Surface energy and mean nearest-neighbour distance calculated for films that contain phosphorus

I calculated the surface energy and mean nearest-neighbour distance of 11 films that contain phosphorus with MACE-MPA-0, using MACE, and collected the results in the following table.

| crystal | crystal structure | film | surface energy (J/m²) | mean nearest-neighbour distance (Å) |
|---|---|---|---|---|
| In3AsPN(11-20) | P3m1 | 8.0 Å | 0.34 | 2.351 |
| SrCa2BiP(110) | P4/mmm | 6.1 Å | 0.41 | 2.894 |
| In3AsP2(11-20) | P3m1 | 8.4 Å | 0.51 | 2.559 |
| Cr2WP3(11-20) | P-6m2 | 6.2 Å | 2.11 | 2.304 |
| BaAl2P2(11-20) | P6_3/mmc | 4.0 Å | 0.46 | 2.464 |
| AlGaPN(11-20) | P3m1 | 5.3 Å | 0.68 | 1.980 |
| Al2GaAsP2(11-20) | P3m1 | 5.9 Å | 0.72 | 2.347 |
| AlGa2InP4(010) | Cm | 7.9 Å | 0.66 | 2.371 |
| Na4HgP2(11-20) | R-3m | 5.0 Å | 0.37 | 2.631 |
| Al2AsP(11-20) | P3m1 | 15.7 Å | 0.64 | 2.382 |
| In2AsP(11-20) | R3m | 8.5 Å | 0.49 | 2.581 |

When the crystals were compared, those with a larger mean nearest-neighbour distance mostly had a lower surface energy. In3AsP2(11-20) and In3AsPN(11-20) went against this. With 2.559 Å, In3AsP2(11-20) had a larger mean nearest-neighbour distance than In3AsPN(11-20), which had 2.351 Å. Even so, the surface energy of In3AsP2(11-20), 0.51 J/m², was higher than that of In3AsPN(11-20), 0.34 J/m². Cr2WP3(11-20) came out with the highest surface energy, 2.11 J/m², and In3AsPN(11-20) with the lowest surface energy, 0.34 J/m².